We report the bulk modulus and lattice parameter a of 6 crystals of the CsCl type. The values were obtained from PET-OMat-S calculations in UPET 0.3.1.

| crystal | bulk modulus (GPa) | a (Å) |
|---|---|---|
| YAg | 63.9 | 3.644 |
| GaFe | 165.4 | 2.894 |
| CePt | 85.7 | 3.573 |
| LaAg | 48.0 | 3.835 |
| ScAg | 76.9 | 3.437 |
| TaNb | 177.1 | 3.318 |

The highest bulk modulus in the table belongs to TaNb, at 177.1 GPa, and the lowest bulk modulus to LaAg, at 48.0 GPa. A higher bulk modulus generally goes with a smaller lattice parameter a, although not in every case. A departure from this pattern appears for CePt and ScAg. The bulk modulus is higher for CePt (85.7 GPa) than for ScAg (76.9 GPa), yet the lattice parameter a is larger for CePt (3.573 Å) than for ScAg (3.437 Å). The series ScAg 76.9 GPa, YAg 63.9 GPa, LaAg 48.0 GPa replaces one element by the next one down its group. The bulk modulus falls with each replacement. Averaged over the 3 crystals that contain silver, the bulk modulus is 62.9 GPa, against 142.7 GPa for the rest.